## Computed defect formation energy, maximum shift of a host atom and outward shift of the neighbours for point defects in crystals that contain nickel

This section records the defect formation energy, maximum shift of a host atom and outward shift of the neighbours calculated for 6 point defects in crystals that contain nickel. All values came from MACE-MPA-0 calculations carried out in MACE 0.3.16.

```
crystal      crystal structure                                             defect  defect formation energy (eV)  max. shift of a host atom (Å)  mean outward shift of neighbours (Å)
Al6Co3NiRu2               Pmmm  Al-on-Co antisite (site 1 of 2), cell of 24 atoms                         1.156                          0.143                                  0.13
NiSi2                 fluorite                Ni-on-Si antisite, cell of 24 atoms                        -0.991                          0.117                                  0.09
Al3Co2Ni                 P-3m1                       Ni vacancy, cell of 35 atoms                         1.271                          0.084                                 -0.08
CoNi                      R-3m                       Co vacancy, cell of 31 atoms                         1.645                          0.025                                 -0.02
CoNi3Si8                 Pm-3m                       Si vacancy, cell of 23 atoms                         1.135                          0.094                                  0.04
FeCoNi                    P3m1                Ni-on-Fe antisite, cell of 27 atoms                        -0.208                          0.017                                 -0.01
```

A larger maximum shift of a host atom was usually found in the crystals whose outward shift of the neighbours was larger. This tendency did not hold for the Ni-on-Fe antisite in FeCoNi and the Ni vacancy in Al3Co2Ni. Although the Ni-on-Fe antisite in FeCoNi had the larger outward shift of the neighbours (-0.01 Å against -0.08 Å), its maximum shift of a host atom of 0.017 Å was smaller than the 0.084 Å of the Ni vacancy in Al3Co2Ni. The outward shift of the neighbours ranged from -0.08 Å for the Ni vacancy in Al3Co2Ni to 0.13 Å for the Al-on-Co antisite in Al6Co3NiRu2.

The defects carried no charge, and their energies were taken relative to the pure elements with which atoms were exchanged.